Maximum atomic spin moment and mean nearest-neighbour distance in crystals that contain iron from calculations

For 10 crystals that contain iron, the maximum atomic spin moment and mean nearest-neighbour distance were calculated with PBE. The calculations were done in Quantum ESPRESSO 7.5. The table shows the results.

```
crystal             max. spin moment of an atom (μB)  mean nearest-neighbour distance (Å)
MnFeS2O8 (Amm2)                                  4.1                               1.5878
FeBC (P6_3mc)                                    2.5                               1.7473
Mn2Fe2N (Cmmm)                                   2.1                               1.9014
MnFeF4 (Cmmm)                                    4.1                               2.0581
CaFe2PbO6 (P4/mmm)                               2.8                               2.0630
FeCo3S8 (R-3)                                    0.8                               2.2124
Fe4Pd (R-3m)                                     2.8                               2.4776
Fe3Cu3Sn2 (P-6m2)                                2.5                               2.5808
MnFeNi3Pt3 (P-4m2)                               3.6                               2.6007
Fe3Pd (Cu3Au type)                               2.8                               2.6388
```

A mean maximum atomic spin moment of 3.5 μB is found for the 4 crystals that contain manganese. The remaining crystals give a mean of 2.4 μB. There is no obvious pattern linking the maximum atomic spin moment to the mean nearest-neighbour distance in these data.